## Calculated lattice parameter a, density and formation energy of crystals of space group R3m that contain nitrogen

This table gives calculated values of the lattice parameter a, density and formation energy for 7 crystals of space group R3m that contain nitrogen. The calculations used rVV10 as implemented in the unnamed plane-wave code. The mean atomic mass in the table is not a result of the calculations but follows directly from the chemical formula.

| crystal | a (Å) | mean atomic mass (u) | density (g/cm³) | formation energy (eV/atom) |
|---|---|---|---|---|
| Au2Bi2PNCl2 | 4.0030 | 116.0 | 7.73 | 0.16 |
| AuBiNCl | 3.5750 | 113.9 | 8.59 | 0.44 |
| GaBSbN | 3.5314 | 54.1 | 5.67 | 0.08 |
| GaInSbN | 3.2536 | 80.1 | 6.26 | -0.06 |
| AlGaSbN | 3.2064 | 58.1 | 4.91 | -0.09 |
| In2B3As2N3 | 3.0623 | 45.4 | 5.57 | 0.19 |
| BN | 2.5163 | 12.4 | 2.27 | -1.32 |

The largest lattice parameter a in the table belongs to Au2Bi2PNCl2 (4.0030 Å), the smallest to BN (2.5163 Å). On the whole, the density and the lattice parameter a rise together: where the density is higher, the lattice parameter a is mostly larger too. One counterexample is AuBiNCl, whose density of 8.59 g/cm³ is higher than that of Au2Bi2PNCl2 (7.73 g/cm³), although its lattice parameter a, 3.5750 Å, is smaller than the 4.0030 Å of Au2Bi2PNCl2. On average, the lattice parameter a is 3.0367 Å for the 3 crystals that contain boron and 3.5095 Å for the rest.